**The distance to the site's neighbours, maximum gap near the Fermi level and change in volume per atom of point defects in crystals that contain zinc**

Calculated with PBE+D3(BJ) in CP2K, the distance to the site's neighbours, maximum gap near the Fermi level and change in volume per atom of 7 point defects in crystals that contain zinc are set out below.

| crystal | crystal structure | defect | mean distance to neighbours (Å) | max. gap near the Fermi level (eV) | change in volume (%) |
|---|---|---|---|---|---|
| ZnCd2HgTe4 | I-4 | Bi-doped, cell of 32 atoms | 3.06 | 0.6 | 2.4 |
| ZnTe | zinc blende | 12.5% Al | 2.69 | 1.0 | 2.5 |
| Zn2HgTe2Se | I-4m2 | Li-doped, cell of 30 atoms | 2.64 | 0.5 | -2.0 |
| MgZn2Cd2Te5 | Imm2 | 20% As | 2.56 | 0.8 | -4.7 |
| Zn6SeS5 | P3m1 | Ga-doped, cell of 36 atoms | 2.47 | 1.2 | 1.2 |
| Zn4Se3S | Cm | 16.7% As | 2.42 | 1.1 | -0.2 |
| Zn5CdS6 | R3m | 5% Al | 2.29 | 1.6 | 0.7 |

- The largest distance to the site's neighbours in the table belongs to Bi-doped ZnCd2HgTe4, at 3.06 Å, and the smallest to Zn5CdS6 with 5% Al, at 2.29 Å.
- Crystals with a larger distance to the site's neighbours tend to have a smaller maximum gap near the Fermi level.
- The tendency does not hold for Bi-doped ZnCd2HgTe4 and Li-doped Zn2HgTe2Se. Here the crystal with the larger distance to the site's neighbours, Bi-doped ZnCd2HgTe4 (3.06 Å against 2.64 Å), has the larger maximum gap near the Fermi level (0.6 eV against 0.5 eV).
- Of the crystals listed, 3 contain sulfur. Their mean distance to the site's neighbours is 2.39 Å, compared with 2.74 Å for the others.